**Computed density, Debye temperature and minimum optical phonon frequency for crystals that contain germanium**

The table lists density, Debye temperature and minimum optical phonon frequency for 8 crystals that contain germanium. All values were calculated with PET-OMAD-S in UPET 0.3.1.

| crystal | structure | density (g/cm³) | elastic Debye temperature (K) | min. optical phonon at Γ (cm⁻¹) |
|---|---|---|---|---|
| TiNbSiGe | Pmmm | 6.45 | 381.6 | -40.04 |
| Li2CdGe2Sn | R3m | 5.18 | 244.1 | 34.31 |
| PdPt3Ge4 | Pm | 12.69 | 269.8 | 55.15 |
| BaMgAgGe2 | I-4m2 | 6.02 | 284.1 | 58.77 |
| Ge2SnS3 | Cm | 4.72 | 258.7 | 71.69 |
| Si14GeSn | P-42m | 2.90 | 475.1 | 75.72 |
| Cd4Si2GeSnN8 | P1 | 6.47 | 461.7 | 83.68 |
| WSiGe | Cmmm | 11.13 | 504.1 | 136.31 |

Knowing the density of a crystal here says little about its Debye temperature. The table can be split by whether the crystals contain tin. The 4 that do have a mean density of 4.82 g/cm³. The others have a mean of 9.07 g/cm³. The density ranges from 2.90 g/cm³ for Si14GeSn to 12.69 g/cm³ for PdPt3Ge4. Negative frequencies in the table stand for imaginary ones. An imaginary frequency means the structure is not stable in this form.